Crystals of space group Pm: minimum direct gap and effective electron mass

We calculated the minimum direct gap and effective electron mass of 8 crystals of space group Pm. The method was PBEsol, and the program was CP2K. The atomic positions and cells had been relaxed with PBE before these runs. The mean atomic mass needs no calculation. The formula fixes it.

```
crystal      minimum direct gap (eV)  electron mass (mₑ)  mean atomic mass (u)
Si4GeSnN8                       2.90                 0.4                 29.70
Si3Ge2SnN8                      2.42                 0.3                 32.88
HfSi2GeO8                       1.88                 0.5                 36.27
Si13Ge3                         0.70                 0.3                 36.44
Si2GePbO8                       0.77                 0.3                 38.67
WSnO5                           0.85                 0.5                 54.65
Ta3SbO10                        1.51                 0.6                 58.90
Zn8Te3Se3S2                     0.30                 0.1                 75.43
```

Of all crystals here, Si4GeSnN8 has the largest minimum direct gap. Its value is 2.90 eV. The smallest minimum direct gap belongs to Zn8Te3Se3S2, with 0.30 eV. Crystals with a larger minimum direct gap mostly have a lower mean atomic mass. There are exceptions. Si13Ge3 and Ta3SbO10 are a counterexample. With 1.51 eV against 0.70 eV, Ta3SbO10 has the larger minimum direct gap. But its mean atomic mass is higher: 58.90 u, against 36.44 u for Si13Ge3. Group the crystals that contain tin. There are 3 of them, with a mean minimum direct gap of 2.06 eV. The others average 1.03 eV.